### Heat capacity at 300 K and shear modulus of crystals that contain vanadium

Each row is one of 10 crystals that contain vanadium, and the columns give its heat capacity at 300 K and shear modulus as calculated with r2SCAN using VASP.

```
crystal  structure  isobaric heat capacity at 300 K (J/(K·mol of atoms))  shear modulus (GPa)
V3Mo         Fm-3m                                                    24                   32
VCr      CsCl type                                                    23                   37
VInO4         Cmcm                                                    18                   46
ScVO4         Cmcm                                                    18                   51
VMo           Cmmm                                                    23                   71
V2Sn        I4/mmm                                                    24                   77
VAl           Cmmm                                                    22                   78
V2Al        I4/mmm                                                    23                   98
VCr3         Fm-3m                                                    22                  106
VMo3         Fm-3m                                                    23                  108
```

The shear modulus ranges from 32 GPa for V3Mo up to 108 GPa for VMo3. Compare the shear modulus and heat capacity at 300 K columns: no clear pattern links them.